Calculated band gaps for crystals that contain germanium

Here we have 18 crystals that contain germanium, and the table gives their band gaps as we calculate them with HSE06 in VASP. The geometry comes from another method: we relax each crystal structure with rev-vdW-DF2 before computing anything else. We don't compute the mean atomic mass. It follows directly from the chemical formula. Keep in mind that calculations like these cannot show whether every one of these crystals can be made. Some exist only on paper.

| crystal | band gap (eV) | mean atomic mass (u) |
|---|---|---|
| V2Ge2O5 (P-3m1) | 0.000 | 36.35 |
| AlGe2SbS5 (P3m1) | 0.675 | 50.48 |
| Ge2Sn2SeS7 (P3m1) | 0.405 | 57.17 |
| Ge2SeS (Pmn2_1) | 1.295 | 64.07 |
| Ge2Sb2Se2S3 (P3m1) | 0.545 | 71.43 |
| Ge3SnSe4 (Pm) | 1.089 | 81.56 |
| Ge4Te2SeS (P2_1/m) | 0.668 | 82.09 |
| HgGeS2 (P-6m2) | 0.000 | 84.34 |
| InGe2BiSe5 (P3m1) | 0.000 | 95.99 |
| Sc2Ge2Te5 (P3m1) | 0.000 | 97.02 |
| MgGe2SnTe5 (P3m1) | 0.000 | 102.92 |
| Y2Ge2Te5 (P-3m1) | 1.281 | 106.79 |
| GeBi2Se4 (R3m) | 0.465 | 115.21 |
| GaGe2BiTe5 (P3m1) | 0.000 | 118.00 |
| Mo2GePbTe6 (R3) | 0.000 | 123.73 |
| GeBi2Te2Se2 (R3m) | 0.816 | 129.10 |
| GeBiSbTe4 (Cm) | 0.473 | 130.54 |
| GeBi3SbTe7 (P3m1) | 0.619 | 142.88 |

We find no clear link between mean atomic mass and band gap across this table.